CP2K calculations at the LDA level gave the surface energy and mean nearest-neighbour distance of the 13 films that contain copper listed here.

| crystal | crystal structure | film | surface energy (J/m²) | mean nearest-neighbour distance (Å) |
|---|---|---|---|---|
| NiCu(11-20) | R-3m | 7.4 Å | 2.7 | 2.372 |
| ZnNi2Cu(110) | Heusler | 8.0 Å | 2.2 | 2.393 |
| ZrCuSiAs(100) | P4/nmm | 7.3 Å | 1.9 | 2.466 |
| Al3CoCu(11-20) | P3m1 | 4.0 Å | 1.9 | 2.368 |
| AlCu(11-20) | R-3m | 6.9 Å | 1.4 | 2.499 |
| LaGa3Cu(100) | I4mm | 4.2 Å | 1.3 | 2.588 |
| Al4Cu(010) | Immm | 7.7 Å | 1.2 | 2.610 |
| AlGaCu2O4(10-10) | P-3m1 | 7.6 Å | 1.1 | 1.849 |
| Cu2AgSn(11-20) | P-6m2 | 4.1 Å | 1.1 | 2.466 |
| CuAg2Sn(100) | Pmn2_1 | 6.9 Å | 1.0 | 2.756 |
| Cu2Sn3(0001) | P6_3/mmc | 12.6 Å | 0.8 | 2.601 |
| CuS2(001) | Pa-3 | 11.4 Å | 0.4 | 2.137 |
| CuCl(11-20) | wurtzite | 3.7 Å | 0.3 | 2.184 |

CuAg2Sn(100) has the largest mean nearest-neighbour distance in the table (2.756 Å), and AlGaCu2O4(10-10) has the smallest (1.849 Å). No clear trend links surface energy and mean nearest-neighbour distance across these crystals.